Poisson's ratio, volume per atom, transverse speed of sound and longitudinal speed of sound for a set of crystals that contain potassium

This table holds 11 crystals that contain potassium. The Poisson's ratio, volume per atom, transverse speed of sound and longitudinal speed of sound shown for each were calculated with SevenNet-0+D3(BJ) in SevenNet 0.13.0.

<table>
<tr><th>crystal</th><th>Poisson's ratio</th><th>volume per atom (Å³)</th><th>transverse speed of sound (km/s)</th><th>longitudinal speed of sound (km/s)</th></tr>
<tr><td>KLaTi2O6 (Amm2)</td><td>0.2968</td><td>11.988</td><td>3.676</td><td>6.8</td></tr>
<tr><td>RbK2Nb3O9 (P3m1)</td><td>0.3853</td><td>13.523</td><td>2.481</td><td>5.7</td></tr>
<tr><td>KLaSn2O6 (P4/mmm)</td><td>0.2750</td><td>13.575</td><td>3.470</td><td>6.2</td></tr>
<tr><td>Rb2KNb3O9 (P3m1)</td><td>0.3888</td><td>13.706</td><td>2.308</td><td>5.4</td></tr>
<tr><td>KLaZr2O6 (P4/mmm)</td><td>0.2928</td><td>14.354</td><td>3.861</td><td>7.1</td></tr>
<tr><td>KTaO3 (R-3)</td><td>0.3190</td><td>15.273</td><td>2.306</td><td>4.5</td></tr>
<tr><td>K2PdF6 (Fm-3m)</td><td>0.3261</td><td>15.903</td><td>1.721</td><td>3.4</td></tr>
<tr><td>K3NaTe2O8 (P-3m1)</td><td>0.3207</td><td>17.593</td><td>1.903</td><td>3.7</td></tr>
<tr><td>KNa4AgSb2 (R-3m)</td><td>0.3911</td><td>27.479</td><td>1.200</td><td>2.8</td></tr>
<tr><td>RbKS (P4/nmm)</td><td>0.2807</td><td>32.979</td><td>1.942</td><td>3.5</td></tr>
<tr><td>KBr (rock salt)</td><td>0.2458</td><td>35.141</td><td>1.863</td><td>3.2</td></tr>
</table>

On the whole, transverse speed of sound rises with longitudinal speed of sound in this table, though not in every case. Compare K2PdF6 with KBr: with longitudinal speed of sound values of 3.4 km/s and 3.2 km/s, the longitudinal speed of sound of K2PdF6 is higher. Its transverse speed of sound, however, is lower, at 1.721 km/s against 1.863 km/s. The highest longitudinal speed of sound in the table belongs to KLaZr2O6 (7.1 km/s), the lowest to KNa4AgSb2 (2.8 km/s). I split the table into the 3 crystals that contain lanthanum and the remaining ones. Their mean longitudinal speeds of sound are 6.7 km/s and 4.0 km/s.